**Density of states near the Fermi level and mean nearest-neighbour distance across crystals that contain antimony**

VASP 6.6.1 calculations with r2SCAN+rVV10 give the density of states near the Fermi level and mean nearest-neighbour distance of the 12 crystals that contain antimony listed here.

```
crystal,structure,DOS within 0.2 eV of the Fermi level (states/eV per atom),mean nearest-neighbour distance (Å)
SnSb,rock salt,0.377,3.056
InSb,rock salt,0.598,3.030
GaInSb2,P4/mmm,0.576,2.936
ScSb,rock salt,0.147,2.936
Cr2SbTe,P-6m2,0.287,2.794
PdSb4,Ccce,0.591,2.772
InAuSb2,P3m1,0.509,2.702
PtSb2,P-3m1,0.528,2.686
NiSb,NiAs type,0.446,2.576
TlSb2P3,P-6m2,0.536,2.553
BSbAs2,P-3m1,0.340,2.296
Al2Ga2SbN3,Cm,0.160,1.985
```

The density of states near the Fermi level ranges from 0.147 states/eV per atom for ScSb to 0.598 states/eV per atom for InSb. Mean nearest-neighbour distance and density of states near the Fermi level show no clear relation in this table. The mean density of states near the Fermi level is 0.561 states/eV per atom for the 3 crystals that contain indium and 0.379 states/eV per atom for all others.